## Table of density, minimum direct gap and volume per atom for crystals of three elements

Calculations with mBEEF in VASP 6.6.1 gave the density, minimum direct gap and volume per atom of 14 crystals of three elements, which the table reports. The mean atomic mass follows from the chemical formula and is not a result of the calculations.

| crystal | structure | density (g/cm³) | mean atomic mass (u) | minimum direct gap (eV) | volume per atom (Å³) |
|---|---|---|---|---|---|
| ScPdSb | half-Heusler | 7.20 | 91 | 1.197 | 21.0 |
| HfSnS4 | I-4 | 3.83 | 71 | 2.050 | 30.8 |
| CdWS4 | I4_1/a | 4.05 | 71 | 1.370 | 29.0 |
| InAgO2 | R-3m | 7.04 | 64 | 1.558 | 15.0 |
| LaSO | Cmce | 5.29 | 62 | 2.561 | 19.6 |
| AgGaS2 | I-42d | 4.60 | 60 | 1.650 | 21.8 |
| GaIn3N4 | P-43m | 6.74 | 59 | 0.267 | 14.5 |
| ScIn3N4 | P-43m | 5.99 | 56 | 1.430 | 15.4 |
| GaAgO2 | R-3m | 7.15 | 52 | 2.290 | 12.2 |
| LuVO4 | I4_1/a | 7.01 | 48 | 2.882 | 11.4 |
| ScAgO2 | R-3m | 5.43 | 46 | 3.282 | 14.1 |
| Sr2TiO4 | I4/mmm | 4.95 | 41 | 2.660 | 13.8 |
| GaAlP2 | P-4m2 | 3.23 | 40 | 2.248 | 20.4 |
| Li3PO4 | Pmn2_1 | 2.53 | 14 | 7.396 | 9.5 |

In most cases, a larger minimum direct gap goes with a lower mean atomic mass. HfSnS4 and GaIn3N4 depart from this tendency. The minimum direct gap of HfSnS4 is larger (2.050 eV against 0.267 eV), but its mean atomic mass is higher (71 u against 59 u). Splitting the table gives 7 crystals that contain oxygen, with a mean minimum direct gap of 3.233 eV. The other crystals average 1.459 eV. The minimum direct gap is largest for Li3PO4, at 7.396 eV, and smallest for GaIn3N4, at 0.267 eV.